We now look at 6 crystals that contain chlorine. Their band gaps, as given below, come from PBEsol calculations carried out in PySCF 2.15.1. The crystal structures were not relaxed with the same method. That step had already been done with PBE. The mean atomic mass is not a calculated result. It follows directly from the chemical formula.

| crystal | mean atomic mass (u) | band gap (eV) |
|---|---|---|
| Cs2GeCl6 (Fm-3m) | 61 | 2.127 |
| Cs2HfCl6 (Fm-3m) | 73 | 4.168 |
| Cs2InTlCl6 (Fm-3m) | 80 | 2.352 |
| ZnHgBiCl (P3m1) | 128 | 0.000 |
| Cs2ZnCdBr3Cl3 (P3m1) | 79 | 3.119 |
| CsTlCl3 (Fm-3m) | 89 | 0.942 |

There is a general tendency for the band gap to be smaller in crystals whose mean atomic mass is higher. An exception appears with Cs2ZnCdBr3Cl3 and Cs2GeCl6. The band gap of Cs2ZnCdBr3Cl3 is larger (3.119 eV, against 2.127 eV for Cs2GeCl6), even though Cs2ZnCdBr3Cl3 has the higher mean atomic mass (79 u, against 61 u). The largest band gap in the table belongs to Cs2HfCl6 (4.168 eV). The smallest band gap belongs to ZnHgBiCl (0.000 eV).